Given below: Poisson's ratio and minimum optical phonon frequency of 10 crystals that contain antimony. All values were calculated with MACE-MPA-0, using MACE 0.3.16.

| crystal | structure | Poisson's ratio | min. optical phonon at Γ (cm⁻¹) |
|---|---|---|---|
| Ga3In2Sb5 | Imm2 | 0.2899 | 40 |
| Al4Sb3As | P-43m | 0.2931 | 71 |
| Al2Ga3Sb2As3 | R3m | 0.2965 | 38 |
| TlSbS3 | Pnma | 0.2968 | 20 |
| GaIn2Sb2P | Imm2 | 0.3091 | 44 |
| SrLi3AuSb2 | R3m | 0.3111 | 34 |
| Al5SbAs4 | Cm | 0.3117 | 71 |
| Ga2BSbAs2 | I-4m2 | 0.3236 | 57 |
| Cs5AuSb2 | R-3m | 0.3240 | 23 |
| AlCo2Sb | Pmn2_1 | 0.3254 | 90 |

Poisson's ratio: maximum 0.3254 (AlCo2Sb), minimum 0.2899 (Ga3In2Sb5). There is no clear relation between the Poisson's ratio and the minimum optical phonon frequency of these crystals. Ga2BSbAs2 and Cs5AuSb2 have nearly the same Poisson's ratio (0.3236 and 0.3240) but clearly different minimum optical phonon frequencies: 57 cm⁻¹ and 23 cm⁻¹.

The calculations say nothing about whether every one of these crystals can be made. Some have only been described on paper.